Density, band gap and mean nearest-neighbour distance for a set of crystals that contain oxygen

Calculations with PBEsol, performed in VASP 6.6.1, yield the density, band gap and mean nearest-neighbour distance of the 9 crystals that contain oxygen listed below. The column of mean atomic masses does not derive from the calculations. It follows from the composition given by the formula.

| crystal | density (g/cm³) | band gap (eV) | mean nearest-neighbour distance (Å) | mean atomic mass (u) |
|---|---|---|---|---|
| Mg4Ta2O9 (P3c1) | 6.19 | 4.2 | 1.979 | 40.2 |
| BaCaHf2O6 (Imm2) | 7.74 | 4.1 | 2.155 | 63.0 |
| SiGeSn2O8 (P-4m2) | 2.75 | 2.5 | 1.709 | 38.8 |
| LaSc2BiO6 (I-42m) | 6.86 | 2.2 | 2.137 | 53.4 |
| Ag2MoO4 (spinel) | 6.39 | 1.8 | 1.968 | 53.7 |
| SnO2 (C2/m) | 5.89 | 1.0 | 1.998 | 50.2 |
| KYMo2O6 (P4/mmm) | 5.74 | 0.0 | 2.106 | 41.6 |
| Ba2Cu3As2O2 (I4/mmm) | 6.71 | 0.0 | 2.341 | 71.9 |
| CuSnO3 (R3c) | 6.87 | 0.0 | 2.036 | 46.1 |

The highest density in the table belongs to BaCaHf2O6, with 7.74 g/cm³, and the lowest to SiGeSn2O8, with 2.75 g/cm³. The mean atomic mass and the density tend to rise together across the table. An exception is Ag2MoO4 compared with CuSnO3. Although Ag2MoO4 has the higher mean atomic mass, 53.7 u against 46.1 u, its density of 6.39 g/cm³ is lower than the 6.87 g/cm³ of CuSnO3. Comparing Ag2MoO4 with CuSnO3, the heavier atoms of Ag2MoO4 would raise its density, but its volume per atom of 13.948 Å³, compared with 11.126 Å³, lowers it by more. The lower density of Ag2MoO4 results from this alone. Averaged over the 3 crystals that contain tin, the density is 5.17 g/cm³, compared with 6.61 g/cm³ for the others.

The band gaps obtained with PBEsol are, as a rule, underestimated relative to measurement.